**Computed surface energy and band gap for films that contain nitrogen**

For 10 films that contain nitrogen, the table gives the surface energy and band gap as PBE calculations in FLEUR MaX-R8.1 yield them.

| crystal | crystal structure | film | surface energy (J/m²) | band gap (eV) |
|---|---|---|---|---|
| HfTiN2(110) | P4/mmm | 4.4 Å | 1.34 | 0.00 |
| Zr2TiN3(001) | I4/mmm | 13.5 Å | 1.07 | 0.00 |
| Hf2TiCN2(001) | I4/mmm | 20.6 Å | 0.95 | 0.00 |
| Zr6CN5(100) | C2/m | 14.7 Å | 2.45 | 0.00 |
| ZrTiN2(110) | P4/mmm | 11.1 Å | 1.20 | 0.00 |
| ScN(001) | rock salt | 6.8 Å | 1.19 | 0.18 |
| Sc2AlN3(110) | I4/mmm | 6.6 Å | 0.99 | 0.87 |
| Sc2InN3(110) | I4/mmm | 9.2 Å | 0.93 | 1.10 |
| Li2SnN2(10-11) | P-3m1 | 10.1 Å | 0.71 | 1.28 |
| AlN(0001) | P6_3/mmc | 6.3 Å | 0.77 | 3.21 |

Averaged over the 4 crystals that contain titanium, the band gap comes to 0.00 eV, compared with 1.11 eV for the rest. Crystals with a larger band gap tend to have a lower surface energy. One exception involves ScN(001) and Hf2TiCN2(001). Although ScN(001) has the larger band gap, with 0.18 eV against 0.00 eV, its surface energy of 1.19 J/m² is higher than that of Hf2TiCN2(001), 0.95 J/m².